**Table of volume per atom, band gap and density for crystals of space group P-4m2 that contain oxygen**

For 9 crystals of space group P-4m2 that contain oxygen, the volume per atom, band gap and density given here come from rev-vdW-DF2 calculations run in VASP. Unlike the other columns, the mean atomic mass follows directly from the formula.

| crystal | volume per atom (Å³) | band gap (eV) | mean atomic mass (u) | density (g/cm³) |
|---|---|---|---|---|
| HfSnO4 | 11.404 | 1.790 | 60 | 8.8 |
| ZrHfO4 | 11.161 | 4.252 | 56 | 8.3 |
| HfGeO4 | 10.604 | 1.021 | 53 | 8.2 |
| TaAlO4 | 9.926 | 2.997 | 45 | 7.6 |
| ScTaO4 | 10.606 | 2.519 | 48 | 7.6 |
| Zr3HfO8 | 11.233 | 4.103 | 48 | 7.1 |
| ZrGeO4 | 10.780 | 0.963 | 38 | 5.8 |
| ScNbO4 | 10.751 | 1.736 | 34 | 5.2 |
| TiGeO4 | 9.931 | 1.907 | 31 | 5.1 |

The density of HfSnO4, 8.8 g/cm³, is the highest density listed, while that of TiGeO4, 5.1 g/cm³, is the lowest density. Crystals with a higher density mostly have a higher mean atomic mass as well, though not without exception. TaAlO4 and Zr3HfO8 go against this tendency: TaAlO4 has the higher density (7.6 g/cm³ against 7.1 g/cm³), yet its mean atomic mass is lower (45 u against 48 u). Zr3HfO8 has heavier atoms than TaAlO4, yet it is less dense. Its volume per atom of 11.233 Å³, against 9.926 Å³ for TaAlO4, explains this, because density is mean atomic mass divided by volume per atom. For the 4 crystals that contain hafnium, the mean density comes to 8.1 g/cm³, while the other crystals give 6.3 g/cm³.